For 8 crystals that contain fluorine I calculated the net spin moment per atom and band gap on the k-point mesh with r2SCAN, running the calculations in VASP. The results are in the table that follows. The crystal structures used here had already been relaxed with PBE+U. A gap below 0.1 eV counts as zero. The column for mean atomic mass needs no calculation. It follows from the formula of each crystal.

\begin{tabular}{lrrrr}
\hline
crystal & structure & net moment per atom (μB) & gap on the k-point mesh (eV) & mean atomic mass (u) \\
\hline
CoAgSbF6 & P4\_2nm & 0.334 & 1.2 & 44.73 \\
FeSO3F & P2\_1/c & 0.000 & 1.6 & 25.82 \\
CoNiF5 & C2/c & 0.286 & 0.6 & 30.37 \\
LiMn2F7 & C2/c & 0.800 & 0.9 & 24.98 \\
CsCrOF3 & Pbam & 0.000 & 0.8 & 42.98 \\
MnMoO3F2 & Cmcm & 0.000 & 1.7 & 33.84 \\
K3NaMn2F8 & P-3m1 & 0.714 & 3.0 & 28.72 \\
K3MgMn2F9 & P4/mmm & 0.000 & 2.5 & 28.16 \\
\hline
\end{tabular}

In this table I see no clear relation between the mean atomic mass and the net spin moment per atom. Averaged over the 3 crystals that contain oxygen, the net spin moment per atom is 0.000 μB, compared with 0.427 μB for the remaining crystals. The mean atomic mass of K3NaMn2F8 (28.72 u) is close to that of K3MgMn2F9 (28.16 u). Their net spin moments per atom, however, differ clearly, at 0.714 μB and 0.000 μB.